# Formation energy, density of states near the Fermi level and lattice parameter a of crystals of space group I4/m that contain hydrogen

This entry gives formation energy, density of states near the Fermi level and lattice parameter a for 6 crystals of space group I4/m that contain hydrogen. The values come from PBEsol calculations in VASP. The column for mean atomic mass is not computed. It is taken from the chemical formula.

```
crystal  formation energy (eV/atom)  mean atomic mass (u)  DOS within 0.2 eV of the Fermi level (states/eV per atom)   a (Å)
Li4RhH4                       -0.45                  15.0                                                       0.14  6.2161
Li4SnH4                       -0.21                  16.7                                                       0.16  7.0116
Li4TiH4                       -0.20                   8.9                                                       0.32  6.7988
Li4VH4                        -0.19                   9.2                                                       0.06  6.4393
Li4BiH4                       -0.19                  26.8                                                       0.20  7.2326
Li4MoH4                       -0.14                  14.2                                                       0.27  7.4904
```

There is a tendency here. Crystals with a larger lattice parameter a usually have a higher formation energy. Li4SnH4 goes against this: its lattice parameter a is larger than that of Li4VH4 (7.0116 Å against 6.4393 Å), yet its formation energy is lower (-0.21 eV/atom against -0.19 eV/atom). Li4MoH4 has the highest formation energy in the table, -0.14 eV/atom. Li4RhH4 has the lowest formation energy, -0.45 eV/atom.